What follows is a table of 11 crystals of four elements. The density and shear modulus in it were calculated at the PET-OMat-S level with UPET 0.3.1.

```
crystal      structure  density (g/cm³)  shear modulus (GPa)
Hf5TaSi2C4       P-3m1           11.377               117.82
Cr12CdHgGe2       Fm-3            8.679                76.34
Si4GePbN8           Pm            4.957                74.40
Zr3Hf2TiN4          Cm            8.751                69.23
Al3Ga3As2N4         Cm            4.717                57.30
AlBSbAs             Pc            4.590                44.30
Cd2Sn2AsP3          C2            4.842                28.18
BaInCuH6         F-43m            4.514                26.05
Ga5BSb5As         Pmm2            5.380                24.36
MgZn2CdSe4       P-42m            4.670                21.35
Mg3HgGe2Se8         C2            4.568                15.14
```

Shear modulus and density broadly move in the same direction in this set: a higher shear modulus tends to come with a higher density. For Al3Ga3As2N4 and Ga5BSb5As, the shear modulus is 57.30 GPa and 24.36 GPa, and the density is 4.717 g/cm³ and 5.380 g/cm³. Here the crystal with the higher shear modulus has the lower density, against the tendency. The highest shear modulus in the table belongs to Hf5TaSi2C4 (117.82 GPa). The lowest belongs to Mg3HgGe2Se8 (15.14 GPa).